Defect formation energy, maximum gap near the Fermi level and maximum atomic spin moment of point defects in crystals that contain silicon

The table lists defect formation energy, maximum gap near the Fermi level and maximum atomic spin moment for 16 point defects in crystals that contain silicon, calculated with PBE in VASP.

```
crystal    crystal structure                                                              defect  defect formation energy (eV)  max. gap near the Fermi level (eV)  max. spin moment of an atom (μB)
Mg2SiGeO6                 R3                                 Mg-on-Ge antisite, cell of 40 atoms                          2.26                               4.332                              0.15
TiSiO4                 F-43m                                        Ti vacancy, cell of 23 atoms                         16.67                               2.658                              0.67
Si                  P6_3/mmc                                   Si interstitial, cell of 37 atoms                          3.12                               0.344                              0.00
Si3N4                 P6_3/m                           N vacancy (site 1 of 2), cell of 41 atoms                          3.64                               2.346                              0.10
HfSiO4                 F-43m                                        Hf vacancy, cell of 23 atoms                         17.62                               3.733                              0.68
Si2SnC3                   Cm                          Si vacancy (site 1 of 4), cell of 23 atoms                          6.24                               1.130                              0.00
SnSiO4              I4_1/amd                                        Si vacancy, cell of 35 atoms                         14.02                               1.292                              0.70
HfSiC2                   R3m                                        Si vacancy, cell of 27 atoms                          6.45                               0.603                              0.20
SiSnC2                  P3m1                                    C interstitial, cell of 37 atoms                          3.67                               0.254                              0.35
ZrHfSi2O8                I-4                          Si vacancy (site 2 of 2), cell of 59 atoms                         13.55                               3.405                              0.58
AlCuSiSe4                I-4                                        Al vacancy, cell of 34 atoms                          3.58                               1.206                              0.12
Y2Si2O7                 C2/m                                        Si vacancy, cell of 32 atoms                         15.35                               3.870                              0.79
Si3Sn2C5                  Cm                          Sn vacancy (site 1 of 2), cell of 29 atoms                          4.92                               0.585                              0.36
SiC                    I-4m2  C vacancy, +1% biaxial strain in the (001) plane, cell of 31 atoms                          4.13                               1.286                              0.11
Zr2SiGeO8                I-4                          Zr vacancy (site 2 of 2), cell of 23 atoms                         16.56                               3.537                              0.46
SiO2                P4_2/mnm                                    F interstitial, cell of 25 atoms                          5.43                               3.376                              0.51
```

In this table, a larger maximum atomic spin moment usually comes with a higher defect formation energy. Not every pair fits. Although the maximum atomic spin moment of the Mg-on-Ge antisite in Mg2SiGeO6 is larger than that of the Si vacancy in Si2SnC3 (0.15 μB, 0.00 μB), its defect formation energy, 2.26 eV, is lower than the 6.24 eV of the Si vacancy in Si2SnC3. The 8 crystals that contain oxygen have a mean maximum atomic spin moment of 0.57 μB, the others one of 0.15 μB. The energies refer to neutral defects and to atoms taken from or returned to the pure elements.